## Oxygen interstitials: defect formation energy, maximum shift of a host atom and gap between filled and empty levels

The table lists 8 oxygen interstitials together with their defect formation energy, maximum shift of a host atom and gap between filled and empty levels, calculated with PBEsol in VASP.

| crystal | crystal structure | defect | defect formation energy (eV) | max. shift of a host atom (Å) | gap between filled and empty levels (eV) |
|---|---|---|---|---|---|
| MgGeN2 | P3m1 | O interstitial, +2% biaxial strain in the (0001) plane, cell of 37 atoms | −0.48 | 0.62 | 0.25 |
| PtSnS4 | Imma | O interstitial, cell of 25 atoms | −0.99 | 0.59 | 0.62 |
| AlGa4InN6 | Cm | O interstitial, cell of 37 atoms | 1.24 | 0.69 | 1.20 |
| Al4AsP3 | I-42m | O interstitial, −0.5% biaxial strain in the (001) plane, cell of 41 atoms | −1.99 | 0.44 | 1.45 |
| BaTi2PbO6 | Pmm2 | O interstitial, cell of 31 atoms | 1.45 | 0.49 | 1.55 |
| SrSiO3 | cubic perovskite | O interstitial, cell of 41 atoms | 3.03 | 0.69 | 3.33 |
| Sc2AlInO6 | R3 | O interstitial, cell of 41 atoms | 1.50 | 0.79 | 3.75 |
| MgO | rock salt | O interstitial, cell of 55 atoms | 8.21 | 0.70 | 4.04 |

The defect formation energy and the gap between filled and empty levels tend to rise together across the table. An exception is the O interstitial in MgGeN2 compared with the O interstitial in Al4AsP3. Although the O interstitial in MgGeN2 has the higher defect formation energy, −0.48 eV against −1.99 eV, its gap between filled and empty levels of 0.25 eV is smaller than the 1.45 eV of the O interstitial in Al4AsP3. The mean gap between filled and empty levels is 3.17 eV over the 4 crystals that contain oxygen and 0.88 eV over the remaining ones. With respect to the gap between filled and empty levels, the extremes are the O interstitial in MgO at 4.04 eV and the O interstitial in MgGeN2 at 0.25 eV. The energies listed are those of neutral defects, referred to the pure elements for the atoms added or removed.